# A table of maximum shift of a host atom and defect formation energy for point defects in crystals that contain silicon

The 13 point defects in crystals that contain silicon in the following table are characterised by their maximum shift of a host atom and defect formation energy, each value being the result of a calculation with SevenNet-0 in SevenNet.

```
crystal	crystal structure	defect	max. shift of a host atom (Å)	defect formation energy (eV)
Si5Sn	I-4m2	Si-on-Sn antisite, cell of 30 atoms	0.17	0.06
ZrTiCoSi2	I-4m2	Co vacancy, cell of 24 atoms	0.15	1.66
SiC	I-4m2	O interstitial, +1% biaxial strain in the (001) plane, cell of 33 atoms	0.33	0.35
HfCoNiSi2	C2/m	Hf vacancy, cell of 29 atoms	0.09	3.36
MoSiC2	P6_3mc	Mo vacancy, cell of 31 atoms	0.09	3.92
Ni3Si	Cu3Au type	B interstitial, cell of 33 atoms	0.11	0.48
Si3Ge3N8	R3	Ge-on-Si antisite, cell of 28 atoms	0.11	2.23
SiGe	C2/m	Ge-on-Si antisite (site 1 of 3), cell of 36 atoms	0.04	0.04
SiSnC2	P3m1	C interstitial, cell of 37 atoms	0.72	1.66
Si7Sn	P3m1	Si vacancy (site 7 of 7), cell of 31 atoms	0.22	2.30
Ta2Si	I4/mcm	H interstitial, cell of 25 atoms	0.06	-0.23
SiGeN2O	Cm	N vacancy (next to 2 Ge and 1 Si), cell of 29 atoms	0.22	2.79
CoNi3Si8	I4/mmm	Ni-on-Si antisite, cell of 24 atoms	0.30	-0.77
```

The highest defect formation energy in the table belongs to the Mo vacancy in MoSiC2 and the lowest to the Ni-on-Si antisite in CoNi3Si8, the two values being 3.92 eV and -0.77 eV. In this table the defect formation energy does not follow the maximum shift of a host atom in any evident manner.

Throughout, the defects carry no charge, and their energies are referred to the pure elements as the source and sink of atoms.